# Formation energy, volume per atom and minimum direct gap in a set of crystals of space group Pmm2

This table collects calculated formation energy, volume per atom and minimum direct gap for 11 crystals of space group Pmm2, obtained with PBE in VASP. The mean atomic mass was not calculated with the method above. It follows from the chemical formula.

```
crystal    formation energy (eV/atom)  mean atomic mass (u)  volume per atom (Å³)  minimum direct gap (eV)
MgHgTeSe                        -0.60                107.87                32.064                      0.4
Mg3CdTe3S                       -0.87                 75.02                31.562                      1.5
Hf3TiO8                         -3.35                 59.28                11.035                      2.8
Sr2NbBiO6                       -2.40                 57.31                17.480                      2.2
AuSn2PO6                        -0.97                 56.14                13.451                      0.3
Ba2ZrTiO6                       -3.19                 50.97                14.375                      2.7
ZrHf2SiO8                       -2.98                 50.36                10.877                      1.7
MgZn3S4                         -0.95                 43.59                20.899                      2.3
LiTi2BiO6                       -2.48                 40.76                13.760                      3.1
Y2ScAlN4                        -1.43                 38.22                14.537                      1.4
Mg2TiSnO6                       -2.25                 31.12                13.769                      2.3
```

- The formation energy of MgHgTeSe, -0.60 eV/atom, is the highest value in the table, and that of Hf3TiO8, -3.35 eV/atom, is the lowest.
- As a tendency, the volume per atom increases with the formation energy, so crystals with a higher formation energy mostly show a larger volume per atom.
- AuSn2PO6 goes against this tendency: its formation energy is higher than that of Sr2NbBiO6 (-0.97 eV/atom against -2.40 eV/atom), yet its volume per atom is smaller (13.451 Å³ against 17.480 Å³).
- Taking the 7 crystals that contain oxygen separately, their mean formation energy is -2.52 eV/atom, compared with -0.96 eV/atom for the remaining crystals.